The following table holds results for 6 crystals of space group P3m1 that contain arsenic, namely their band gaps. These were computed with r2SCAN in the unnamed plane-wave code. Before these calculations, the structures had been relaxed with a different method, PBE. The mean atomic mass follows from the formula of each crystal, so it is known before any calculation is run.

| crystal | band gap (eV) | mean atomic mass (u) |
|---|---|---|
| GaInBAs3 | 0.000 | 70.02 |
| Ga2InSbAs2 | 0.000 | 87.64 |
| AlGa4In3As8 | 0.154 | 78.11 |
| Al3Ga4InAs8 | 0.761 | 67.13 |
| In4SbAs3 | 0.000 | 100.73 |
| Ga5InAsP5 | 1.178 | 57.77 |

As a general tendency, the band gap and the mean atomic mass move in opposite directions: crystals whose band gap is larger usually have a lower mean atomic mass. This does not hold for AlGa4In3As8 and GaInBAs3. Although AlGa4In3As8 has the larger band gap of the two (0.154 eV against 0.000 eV), its mean atomic mass is higher, at 78.11 u against 70.02 u.

Whether each of these crystals can be made is not something these calculations show, and some exist only on paper.